The elastic constant C12 and effective electron mass shown here for 7 crystals that contain bromine are calculated values. The unnamed code was used, with PBE as the method. Unlike the other columns, the mean atomic mass follows directly from the formula.

```
crystal      structure  C12 (GPa)  mean atomic mass (u)  electron mass (mₑ)
Cs2PtBr3Cl3        R3m          5                    90                 0.9
CsKPtBr3Cl3        R3m          5                    79                 0.8
K3Na2Br5        I4/mmm         13                    56                 0.4
K3IBr2           P-3m1          7                    67                 0.4
Na4MgTe2Br2     I4/mmm         21                    59                 0.3
CsBa2AsBr2       P-6m2         16                   107                 0.3
Ag3IBr2          P-3m1         32                   102                 0.2
```

The mean elastic constant C12 is 8 GPa for the 3 crystals that contain potassium and 18 GPa for all others. A tendency can be seen for the elastic constant C12 to be lower in crystals whose effective electron mass is larger.